The electron affinity, band gap and ionisation energy of films with (101) faces

The electron affinity, band gap and ionisation energy of 7 films with (101) faces were calculated with r2SCAN by means of VASP 6.6.1. The values are reported in the table below. Prior to these calculations, the structures had been relaxed with PBEsol.

| crystal | crystal structure | film | electron affinity (eV) | band gap (eV) | ionisation energy (eV) |
|---|---|---|---|---|---|
| BaSrCl4(101) | P4/mmm | 16.3 Å | 1.71 | 5.7 | 7.441 |
| HfO2(101) | P4_2/nmc | 8.8 Å | 2.33 | 4.8 | 7.082 |
| Sc2BiSeBrO3(101) | – | 7 Å, Se at the surface | 3.58 | 2.9 | 6.515 |
| Bi2SeO2(101) | I4/mmm | 11.1 Å | 2.99 | 1.8 | 4.742 |
| InTlSe2(101) | I4/mcm | 10.4 Å | 3.44 | 1.6 | 4.993 |
| InTe(101) | I4/mcm | 5.4 Å | 4.02 | 0.7 | 4.773 |
| BaZn2As2(101) | – | 12 Å, As at the surface | 3.92 | 0.7 | 4.625 |

At one end of the range lies InTe(101), with an electron affinity of 4.02 eV, and at the other end lies BaSrCl4(101), with an electron affinity of 1.71 eV. Crystals with a larger band gap tend to have a smaller electron affinity. The tendency does not hold for Sc2BiSeBrO3(101) and Bi2SeO2(101). Here Sc2BiSeBrO3(101) has the larger band gap (2.9 eV, against 1.8 eV for Bi2SeO2(101)), but its electron affinity, 3.58 eV, is larger than the 2.99 eV found for Bi2SeO2(101).